# Table of minimum direct gaps for crystals that contain tin

Calculated values of the minimum direct gaps follow for 12 crystals that contain tin. The method is HSE06, and the program is VASP. The structures used here are those relaxed with PBE+D3(BJ). The mean atomic mass is not a calculated result. It follows from the formula.

| crystal | mean atomic mass (u) | minimum direct gap (eV) |
|---|---|---|
| SnSb2Te2Se2 (R3m) | 110.8 | 0.236 |
| Sn2Se3S (Pm) | 84.4 | 1.405 |
| Sn2Se3S (P-3m1) | 84.4 | 1.453 |
| Sn3Se4S2 (P-3m1) | 81.8 | 1.547 |
| PtSnSeS3 (P3m1) | 81.5 | 2.029 |
| Sn3PbO4 (Pmm2) | 78.4 | 2.537 |
| Sn3Se2S4 (P-3m1) | 71.4 | 1.892 |
| CdSnO2 (I4mm) | 65.8 | 1.649 |
| ZnSnO2 (I4mm) | 54.0 | 2.220 |
| ZnSnO2 (P4mm) | 54.0 | 2.565 |
| Zn3CdSn2O6 (Pmm2) | 53.5 | 0.952 |
| MgAl2SnO6 (P-3m1) | 29.3 | 1.269 |

In this table, the minimum direct gap and the mean atomic mass show no clear relation.